### Computed values of shear modulus, volume per atom, elastic constant C11 and elastic constant C12 for crystals that contain cobalt

The table below lists the shear modulus, volume per atom, elastic constant C11 and elastic constant C12 of 7 crystals that contain cobalt, as I calculated them with PBEsol in Quantum ESPRESSO.

```
crystal      structure  shear modulus (GPa)  volume per atom (Å³)  C11 (GPa)  C12 (GPa)
CaCo2Se4        spinel                 14.3                  20.7       87.5       77.5
Al2Co        CdI2 type                 64.4                  13.3      205.2       97.3
Al2CoCu        Heusler                 70.0                  12.0      203.2      142.9
Co3PbN           Pm-3m                 73.3                  11.5      269.7      118.4
GaCo         CsCl type                 75.7                  11.4      252.2      180.2
ZrCoSb    half-Heusler                 86.1                  18.2      297.1       79.0
TaCo3       Cu3Au type                150.9                  11.6      412.6      202.6
```

The volume per atom of CaCo2Se4, 20.7 Å³, is the largest in the table, and that of GaCo, 11.4 Å³, is the smallest. I find that a higher elastic constant C12 usually goes with a smaller volume per atom here. One deviation concerns Al2CoCu and Co3PbN: with 142.9 GPa against 118.4 GPa, Al2CoCu has the higher elastic constant C12, yet its volume per atom, 12.0 Å³, is larger than the 11.5 Å³ of Co3PbN.